Density and Young's modulus across crystals that contain sulfur

Here are 10 crystals that contain sulfur. We calculated their density and Young's modulus with PBE, using CP2K. Don't count the mean atomic mass as a result. It comes from the formula alone.

| crystal | mean atomic mass (u) | density (g/cm³) | Young's modulus (GPa) |
|---|---|---|---|
| LiInS (P4/mmm) | 51 | 3.8 | 44.5 |
| GeSnSeS (P4/mmm) | 76 | 5.1 | 83.4 |
| Cd2TeS (P-4m2) | 96 | 5.1 | 40.9 |
| NbAg3S4 (P-43m) | 68 | 4.0 | 29.7 |
| AgSbS2 (R3m) | 73 | 5.0 | 41.5 |
| CdS (wurtzite) | 72 | 4.6 | 46.5 |
| Ti2WSnS8 (C2/m) | 55 | 4.2 | 63.0 |
| HgS (zinc blende) | 116 | 7.1 | 42.1 |
| Ca3Se2S (P-6m2) | 52 | 3.3 | 75.9 |
| SnPb3Se2S2 (Pmmm) | 120 | 7.1 | 75.2 |

For the Young's modulus, the two ends are GeSnSeS at 83.4 GPa and NbAg3S4 at 29.7 GPa. Sort by the Young's modulus and look at the mean atomic mass. It jumps around. No clear relation. Now group them. Crystals that contain selenium: 3 of them, mean Young's modulus 78.2 GPa. All the others: mean Young's modulus 44.0 GPa.